Values of maximum shift of a host atom, outward shift of the neighbours and defect formation energy in point defects in crystals that contain molybdenum

Below are 11 point defects in crystals that contain molybdenum with their maximum shift of a host atom, outward shift of the neighbours and defect formation energy, each calculated with PET-OMAD-S using UPET 0.3.1.

\begin{tabular}{lrrrrr}
\hline
crystal & crystal structure & defect & max. shift of a host atom (Å) & mean outward shift of neighbours (Å) & defect formation energy (eV) \\
\hline
W3MoSi8 & Pmmm & Si vacancy (next to 2 Mo, 5 Si and 3 W), cell of 23 atoms & 0.15 & -0.02 & 2.407 \\
WMoSi4 & C2/m & W-on-Mo antisite, cell of 36 atoms & 0.00 & 0.00 & 0.464 \\
Ta3WMo2 & Amm2 & Ta-on-Mo antisite (8-fold site), cell of 24 atoms & 0.05 & 0.03 & 0.026 \\
Ta4WMo5 & P4/mmm & Mo vacancy (site 1 of 3), cell of 39 atoms & 0.03 & -0.01 & 2.837 \\
TiMo3CN3 & P3m1 & N vacancy (site 2 of 3), cell of 31 atoms & 0.04 & 0.01 & 2.980 \\
W3Mo5N8 & Cm & N vacancy (site 5 of 6), cell of 31 atoms & 0.13 & -0.03 & 2.180 \\
WMo7N8 & Cm & Mo vacancy (site 3 of 5), cell of 31 atoms & 0.14 & -0.01 & 1.327 \\
WMoB4 & P-3m1 & B vacancy (site 4 of 4), cell of 47 atoms & 0.08 & -0.08 & 0.538 \\
ZrHfWMo3 & R3m & Mo vacancy, cell of 23 atoms & 0.10 & -0.08 & 3.048 \\
AlMoB & Cmcm & Al vacancy, cell of 29 atoms & 0.21 & -0.03 & 1.314 \\
MoSiC2 & P-4m2 & Si-on-Mo antisite, cell of 32 atoms & 0.14 & -0.11 & -1.355 \\
\hline
\end{tabular}

The table places the Mo vacancy in ZrHfWMo3 at the top in defect formation energy with 3.048 eV and the Si-on-Mo antisite in MoSiC2 at the bottom with −1.355 eV. Knowing the maximum shift of a host atom of a crystal here says little about its defect formation energy. A mean defect formation energy of 0.505 eV holds for the 3 crystals that contain silicon, against 1.781 eV for the rest.

These energies describe neutral defects. The pure elements serve as the source and sink for exchanged atoms.